# Volume per atom, density, degree of spin polarisation near the Fermi level and lattice parameter c of crystals of space group R3c, calculated values

For this sheet I ran PBEsol calculations in VASP 6.6.1 on 8 crystals of space group R3c. The table gives the resulting volume per atom, density, degree of spin polarisation near the Fermi level and lattice parameter c.

| crystal | volume per atom (Å³) | density (g/cm³) | degree of spin polarisation (%) | c (Å) |
|---|---|---|---|---|
| FeRuO3 | 9.75 | 6.98 | 3 | 14.50 |
| TiIrO3 | 10.55 | 9.07 | 35 | 15.28 |
| NiSbO3 | 11.47 | 6.62 | 41 | 14.20 |
| TiGaO3 | 10.21 | 5.39 | 97 | 13.62 |
| MnBiO3 | 11.99 | 8.64 | 98 | 13.61 |
| TiAlO3 | 9.47 | 4.31 | 100 | 13.33 |
| TiFeO3 | 10.11 | 4.98 | 100 | 13.79 |
| VGaO3 | 9.88 | 5.67 | 100 | 13.55 |

The lattice parameter c and the degree of spin polarisation near the Fermi level tend to move in opposite directions: where the lattice parameter c is larger, the degree of spin polarisation near the Fermi level is mostly lower. One counterexample is TiFeO3 compared with MnBiO3. Its lattice parameter c is larger (13.79 Å versus 13.61 Å), while its degree of spin polarisation near the Fermi level is higher (100 % versus 98 %).